Band gap, volume per atom and effective electron mass of crystals that contain nitrogen

This table holds band gap, volume per atom and effective electron mass of 15 crystals that contain nitrogen. Each value is an r2SCAN result from VASP 6.6.1.

```
crystal,structure,band gap (eV),volume per atom (Å³),electron mass (mₑ)
GaIn3N4,Pc,0.4,14.5,0.050
TaSeN,C2/m,0.6,20.4,0.795
Y3Sc2InN6,P2/m,1.0,13.4,0.307
Sc4InBN6,P3m1,1.1,13.5,0.320
ScIn3N4,Pc,1.2,15.3,0.179
Sc2Al3In2N7,R3m,1.3,10.4,0.588
Ga4InN5,I-4m2,1.3,12.2,0.137
Zr3Hf3S2N6O,Cm,1.6,13.5,0.579
ScAl3N4,Pm-3m,2.6,9.2,0.403
Ge3N4,Fd-3m,2.6,10.0,0.382
Zn2SiGeN4,P2_1,3.2,10.8,0.269
Sc3Al3Ga2N8,Pm,3.3,12.0,0.308
ScAl2GaN4,Cm,3.5,11.7,0.296
Al5GaN6,P3m1,4.0,10.6,0.312
Si3N4,I-43d,4.7,9.5,0.597
```

Volume per atom and band gap tend to move in opposite directions. A larger volume per atom usually comes with a smaller band gap. Against the trend, Sc3Al3Ga2N8 has a larger volume per atom than Sc2Al3In2N7, 12.0 Å³ against 10.4 Å³, and a band gap that is larger, 3.3 eV against 1.3 eV. Also against the tendency: Al5GaN6 has a larger volume per atom than ScAl3N4 (10.6 Å³ and 9.2 Å³), while its band gap is larger (4.0 eV and 2.6 eV). Such calculations leave open whether all of these crystals can be made. Some of them exist only on paper.